Below are 12 crystals of space group C2/m that contain germanium. For each, the volume per atom and net spin moment per atom were calculated. The calculations used PBE+U in VASP.

| crystal | volume per atom (Å³) | net moment per atom (μB) |
|---|---|---|
| CoNiGeO4 | 10.6 | 0.00 |
| FeCo3Ge2O8 | 10.9 | 0.07 |
| Cr2Ga2GeO8 | 11.7 | 0.46 |
| CrGe2Sn7O20 | 11.7 | 0.07 |
| Ni2Ge2O7 | 11.8 | 0.18 |
| MgMn3Ge2O8 | 12.4 | 0.00 |
| La2Mn2GeO9 | 12.6 | 0.43 |
| Mn2Ge2O7 | 12.6 | 0.73 |
| La2Cr2GeO9 | 12.7 | 0.29 |
| Gd2Ge6Sn | 22.8 | 0.00 |
| Eu3CoSi2Ge | 23.7 | 3.06 |
| Ca2Eu2In3Ge4 | 25.9 | 0.00 |

The volume per atom ranges from 10.6 Å³ for CoNiGeO4 to 25.9 Å³ for Ca2Eu2In3Ge4. Knowing the net spin moment per atom of a crystal in this table says little about its volume per atom. 9 crystals in the table contain oxygen. Their mean volume per atom is 11.9 Å³. The others average 24.1 Å³.